Formation energy and mean nearest-neighbour distance were calculated for 7 crystals that contain calcium with revPBE in ABINIT and are collected below. The mean atomic mass needs no calculation and is given from the formula.

```
crystal,structure,formation energy (eV/atom),mean nearest-neighbour distance (Å),mean atomic mass (u)
CaPbTe2,P4/mmm,-1.0329,3.2733,125.62
CaPbSe2,P4/mmm,-1.2449,3.0773,101.31
CaPbS2,P4/mmm,-1.2812,2.9623,77.85
CaSi2,R-3m,-0.3648,2.6229,32.08
CaSi2,CdI2 type,-0.3440,2.6254,32.08
CaSi2,P6/mmm,-0.2768,2.6472,32.08
CaTiO3,cubic perovskite,-2.9160,2.1136,27.19
```

Where the mean atomic mass is higher, the mean nearest-neighbour distance is mostly larger too. Of all entries, CaPbTe2 has the largest mean nearest-neighbour distance and CaTiO3 the smallest (3.2733 Å and 2.1136 Å). Mean nearest-neighbour distance along the group: CaPbS2 2.9623 Å, CaPbSe2 3.0773 Å, CaPbTe2 3.2733 Å. Rising at every step.